This brief covers 14 crystals that contain lead. Their maximum zone-centre phonon frequency without LO shift, band gap and volume per atom were calculated with PBE, run in VASP. The mean atomic mass is fixed by the formula and does not depend on the calculations.

| crystal | mean atomic mass (u) | max. phonon at Γ, no LO shift (cm⁻¹) | band gap (eV) | volume per atom (Å³) |
|---|---|---|---|---|
| PbC3 (P-4m2) | 60.8 | 831 | 0.00 | 12.29 |
| V2Pb2O7 (Fd-3m) | 57.1 | 666 | 0.15 | 12.61 |
| ScTaPb2O6 (P4/mmm) | 73.6 | 732 | 2.09 | 13.79 |
| SnPbO3 (P4mm) | 74.8 | 604 | 0.86 | 14.30 |
| PdPb2O3 (Immm) | 94.8 | 550 | 0.00 | 16.09 |
| SrPbF4 (R-3m) | 61.8 | 290 | 4.64 | 17.38 |
| Ru4SiPb3 (R3) | 131.7 | 371 | 0.00 | 18.06 |
| Li2Pb (cubic Laves) | 73.7 | 448 | 0.00 | 21.23 |
| ZnPbS2 (R-3m) | 84.2 | 258 | 0.21 | 21.44 |
| MgPb2SeS2 (P-3m1) | 97.0 | 242 | 0.43 | 24.76 |
| ScTaPb2Se6 (Fm-3m) | 111.4 | 273 | 0.00 | 27.17 |
| Pb3SeS2 (P-3m1) | 127.4 | 220 | 0.47 | 28.06 |
| HgPbSe2 (P3m1) | 141.4 | 156 | 0.30 | 35.49 |
| ZnPb2Te2S (P3m1) | 127.8 | 218 | 0.93 | 36.05 |

The maximum zone-centre phonon frequency without LO shift and the volume per atom broadly run in opposite directions: crystals with a higher maximum zone-centre phonon frequency without LO shift generally have a smaller volume per atom. Li2Pb and SrPbF4 run against this: Li2Pb has the higher maximum zone-centre phonon frequency without LO shift (448 cm⁻¹ against 290 cm⁻¹), yet its volume per atom is larger, 21.23 Å³ against 17.38 Å³. The 4 crystals that contain oxygen have a mean maximum zone-centre phonon frequency without LO shift of 638 cm⁻¹, against 331 cm⁻¹ for the others.